Films with (110) faces that contain tantalum: calculated work function, mean nearest-neighbour distance and density of states near the Fermi level

The table lists the work function, mean nearest-neighbour distance and density of states near the Fermi level of 16 films with (110) faces that contain tantalum. All values were calculated with PBEsol in VASP 6.6.1.

```
crystal         crystal structure                     film  work function (eV)  mean nearest-neighbour distance (Å)  DOS within 0.2 eV of the Fermi level (states/eV per atom)
Ta2N(110)                I4_1/amd                    4.6 Å               3.884                               2.0200                                                       0.82
TaC(110)              zinc blende                   13.6 Å               4.158                               2.0466                                                       0.36
TaVC2(110)                 P4/mmm                    4.3 Å               3.632                               2.0579                                                       0.48
Ta2VC3(110)                I4/mmm                    4.4 Å               3.549                               2.0812                                                       0.45
TiTa2W2C5(110)             I4/mmm                    4.4 Å               3.706                               2.1062                                                       0.43
ZrTaC2(110)                P4/mmm                    6.8 Å               3.356                               2.2168                                                       0.28
TaAlNiRu(110)                P4mm                    6.3 Å               4.568                               2.5227                                                       0.82
TaCo2Mo(110)                 Pmmm                    6.5 Å               4.902                               2.5248                                                       1.29
TaAlOs2(110)              Heusler                    4.4 Å               4.732                               2.5453                                                       0.90
Ta3Ru(110)                 P4/mmm                    4.5 Å               4.479                               2.5789                                                       1.08
TaNbMo2(110)              Heusler                    4.5 Å               4.535                               2.6314                                                       1.40
TaWMo(110)                      –   9 Å, Ta at the surface               4.811                               2.6766                                                       0.75
Hf3TaAl4(110)                   –  12 Å, Ta at the surface               3.932                               2.7075                                                       0.69
Ta2W(110)                       –   14 Å, W at the surface               4.797                               2.7171                                                       1.14
ScTaAlGa(110)                Pmm2                    9.4 Å               4.372                               2.7309                                                       0.78
Ta(110)                         –  14 Å, Ta at the surface               4.853                               2.7912                                                       1.27
```

Of all crystals in the table, TaCo2Mo(110) has the largest work function, at 4.902 eV. The smallest work function belongs to ZrTaC2(110), at 3.356 eV. As a tendency, the work function is larger in crystals whose density of states near the Fermi level is higher. This does not hold for every pair. Ta3Ru(110) does not fit the pattern when set beside TaWMo(110). Its density of states near the Fermi level is higher (1.08 states/eV per atom against 0.75 states/eV per atom). Its work function is smaller (4.479 eV against 4.811 eV). The work function averages 3.680 eV over the 5 crystals that contain carbon. Over the rest it averages 4.533 eV.